## Table of mean nearest-neighbour distance and band gap for films with (11-20) faces

Using r2SCAN as implemented in VASP 6.6.1, the mean nearest-neighbour distance and band gap were computed for 7 films with (11-20) faces. The table summarizes these values.

```
crystal         crystal structure    film  mean nearest-neighbour distance (Å)  band gap (eV)
HfMoN2(11-20)               P-6m2   4.4 Å                               2.0978          0.000
LaHg2(11-20)               P6/mmm  12.5 Å                               3.0713          0.000
In3Pd2(11-20)               P-3m1   4.5 Å                               2.7873          0.000
AlB2(11-20)                P6/mmm   9.0 Å                               1.9114          0.000
HgCdTe2(11-20)               P3m1  11.5 Å                               2.7976          1.232
TaB2(11-20)                P6/mmm   7.7 Å                               1.9805          0.000
InBP2(11-20)                  R3m   3.6 Å                               2.0357          1.419
```

No clear connection between the mean nearest-neighbour distance and the band gap can be seen among these crystals.